Crystals that contain iridium and their calculated Poisson's ratio, bulk modulus, volume per atom and shear modulus

Listed below are the calculated Poisson's ratio, bulk modulus, volume per atom and shear modulus of 8 crystals that contain iridium. All values come from PET-OMat-S calculations carried out in UPET.

| crystal | structure | Poisson's ratio | bulk modulus (GPa) | volume per atom (Å³) | shear modulus (GPa) |
|---|---|---|---|---|---|
| CeIrAs | P6_3/mmc | 0.43 | 124.7 | 20.557 | 18.99 |
| Co2RhIr | Cm | 0.17 | 145.4 | 12.590 | 123.43 |
| Cu2AgIr | P2/m | 0.36 | 165.9 | 14.091 | 52.99 |
| NiIrSi2 | Pmc2_1 | 0.31 | 185.6 | 13.318 | 81.90 |
| GdMgIr4 | F-43m | 0.39 | 194.6 | 17.531 | 45.37 |
| Al4CuIr5 | P4/mmm | 0.28 | 223.1 | 13.617 | 114.97 |
| Ag2Ir3Ru5 | Cmmm | 0.30 | 233.8 | 14.717 | 109.37 |
| TiTaIr2 | P4/mmm | 0.33 | 241.3 | 15.566 | 93.58 |

Crystals with a higher shear modulus tend to have a lower Poisson's ratio. One exception concerns TiTaIr2 and NiIrSi2. The shear modulus is higher for TiTaIr2 (93.58 GPa) than for NiIrSi2 (81.90 GPa), while the Poisson's ratio of TiTaIr2, at 0.33, is higher than that of NiIrSi2, at 0.31. The Poisson's ratio ranges from 0.17 for Co2RhIr to 0.43 for CeIrAs.